Below are bulk modulus and minimum direct gap for 7 crystals that contain gallium. The values were computed with r2SCAN+D4, using VASP 6.6.1.

| crystal | structure | bulk modulus (GPa) | minimum direct gap (eV) |
|---|---|---|---|
| GaS | R-3m | 37 | 2.15 |
| GaAlAs2 | P3m1 | 77 | 1.25 |
| GaAs | zinc blende | 75 | 1.04 |
| GaInCu2O4 | P2/m | 157 | 0.98 |
| GaInAg2O4 | P2/m | 144 | 0.88 |
| GaAlSb2 | P3m1 | 56 | 0.54 |
| GaSb | zinc blende | 54 | 0.49 |

Sorting by minimum direct gap gives no clear pattern in bulk modulus. The highest bulk modulus belongs to GaInCu2O4, at 157 GPa. The lowest belongs to GaS, at 37 GPa.